# Band gap and effective electron mass of crystals that contain hafnium

For 12 crystals that contain hafnium, we calculate the band gap and effective electron mass with PBE, running the calculations in VASP, and collect the results in the table below.

| crystal | structure | band gap (eV) | electron mass (mₑ) |
|---|---|---|---|
| MgHfO3 | Cm | 3.647 | 1.60 |
| HfSi4GeN8 | I-4 | 2.374 | 0.47 |
| HfSi2GeO8 | I-4m2 | 1.313 | 0.36 |
| Hf11VO24 | Pmm2 | 0.348 | 3.18 |
| Zr2HfGe2O10 | R-3m | 1.710 | 0.65 |
| HfPbO3 | P4/mbm | 2.253 | 0.29 |
| MgHfCu2Te4 | I-4 | 1.011 | 0.52 |
| Ba3Hf2SnO9 | P-3m1 | 4.179 | 0.51 |
| ZrHf3O8 | Cm | 4.658 | 3.32 |
| BaSc2HfO6 | P4/mmm | 1.553 | 0.61 |
| Hf5SnN8 | R-3m | 1.476 | 0.32 |
| BaMgZrHfO6 | Pmmm | 1.875 | 0.39 |

Between HfPbO3, at 0.29 mₑ, and ZrHf3O8, at 3.32 mₑ, lie the effective electron masses of all the other crystals. The band gaps scatter without a clear trend when we order the crystals by effective electron mass. Compare MgHfCu2Te4 and Ba3Hf2SnO9: almost equal in effective electron mass (0.52 mₑ and 0.51 mₑ), they part ways in band gap (1.011 eV and 4.179 eV).

With PBE, band gaps typically turn out smaller than those found by measurement. Calculations like these say nothing about whether each crystal can be made, and some of the crystals are purely theoretical.